### Calculated formation energy, mean nearest-neighbour distance and density across crystals of space group P4mm

We run SIESTA 5.4.2 with PBE on 7 crystals of space group P4mm and report their calculated formation energy, mean nearest-neighbour distance and density in the table.

```
crystal     formation energy (eV/atom)  mean nearest-neighbour distance (Å)  density (g/cm³)
ScMoN3                          −0.918                               1.9355             4.51
Zn4PtTe4Se                       0.016                               2.7354             6.94
SrCaCr2Bi4                      −0.234                               3.1369             7.46
SrCaCu2Bi4                      −0.368                               3.0511             8.20
Zr2HfVN4                        −1.746                               2.1780             8.43
TiAlIrRu                        −0.916                               2.6321            10.68
Pt2SiGe                         −0.419                               2.5160            12.91
```

Where the formation energy is higher, the mean nearest-neighbour distance is usually larger too. ScMoN3 and Zr2HfVN4 run against this tendency: ScMoN3 has the higher formation energy of the two (−0.918 eV/atom against −1.746 eV/atom), yet its mean nearest-neighbour distance, 1.9355 Å, is smaller than that of Zr2HfVN4, 2.1780 Å. ScMoN3 and TiAlIrRu have nearly the same formation energy (−0.918 eV/atom and −0.916 eV/atom) but clearly different values of the mean nearest-neighbour distance (1.9355 Å and 2.6321 Å).

Calculations of this kind do not show whether all of these crystals can be made, and some of them exist only on paper.